Calculated values of Young's modulus and minimum direct gap are given for 12 crystals that contain potassium. All calculations were carried out in GPAW 26.7.0 at the LDA level.

| crystal | structure | Young's modulus (GPa) | minimum direct gap (eV) |
|---|---|---|---|
| KSnP | P6_3mc | 54.8 | 0.9 |
| KScTi2O6 | Fm-3m | 279.8 | 1.2 |
| KAuCl4 | I4/mcm | 8.2 | 1.4 |
| KNbO2 | P6_3/mmc | 263.5 | 1.5 |
| K2Te | antifluorite | 19.6 | 2.3 |
| K2Se | antifluorite | 24.4 | 2.3 |
| K2TeCl6 | Fm-3m | 26.6 | 2.5 |
| K2O | antifluorite | 43.0 | 2.7 |
| KYS2 | R-3m | 82.4 | 2.7 |
| KLaO2 | R-3m | 105.1 | 3.6 |
| KScO2 | R-3m | 185.3 | 4.0 |
| KYO2 | R-3m | 148.6 | 4.1 |

At the upper end of the range of minimum direct gap lies KYO2 with 4.1 eV. At the lower end lies KSnP with 0.9 eV. From these values, no systematic dependence of the minimum direct gap on the Young's modulus can be identified. When one element is exchanged for the next heavier member of its group, as in KScO2 4.0 eV, KYO2 4.1 eV, KLaO2 3.6 eV, the minimum direct gap increases at some steps and decreases at others.